Sheets that contain oxygen: calculated layer spacing, minimum direct gap, electron affinity and ionisation energy

The table below lists the layer spacing, minimum direct gap, electron affinity and ionisation energy of 19 sheets that contain oxygen, all calculated with r2SCAN+D3(BJ) in VASP 6.6.1.

```
crystal      form  layer spacing (Å)  minimum direct gap (eV)  electron affinity (eV)  ionisation energy (eV)
AlClO    3 layers             7.7868                      7.1                     1.4                     8.2
Ge2CO2   5 layers             6.0672                      2.0                     5.7                     7.7
BiBrO    2 layers             8.2688                      3.0                     4.8                     7.4
PtO2     4 layers             4.1118                      2.3                     5.6                     7.3
LaIO     2 layers             9.1861                      3.9                     3.0                     6.8
SbAsO4   2 layers             5.3723                      4.0                     2.8                     6.7
SbPO4    2 layers             5.1197                      4.8                     2.1                     6.7
AgNO2    3 layers             3.3443                      1.5                     5.6                     6.5
AlHO2    4 layers             5.9768                      5.2                     0.7                     5.9
ScHO2    2 layers             6.4661                      4.9                     0.7                     5.6
NbI2O    3 layers             7.4433                      1.1                     4.4                     5.5
Sb2S2O   2 layers             5.3823                      1.9                     3.6                     5.5
LiHO     3 layers             4.1385                      4.6                     0.6                     5.2
CaH2O2   2 layers             4.7802                      4.5                     0.6                     5.1
Bi2S2O   2 layers            13.9062                      0.9                     4.2                     5.1
PbO      3 layers             5.9686                      2.9                     2.3                     4.9
Tl2O     3 layers             6.4435                      1.1                     3.9                     4.9
CdH2O2   3 layers             4.5922                      2.5                     2.0                     4.5
Mg2H2O3  2 layers             7.2320                      3.4                     0.5                     4.0
```

In this set, no crystal exceeds Bi2S2O in layer spacing (13.9062 Å), and none falls below AgNO2 (3.3443 Å). No clear connection between the ionisation energy and the layer spacing emerges from these data.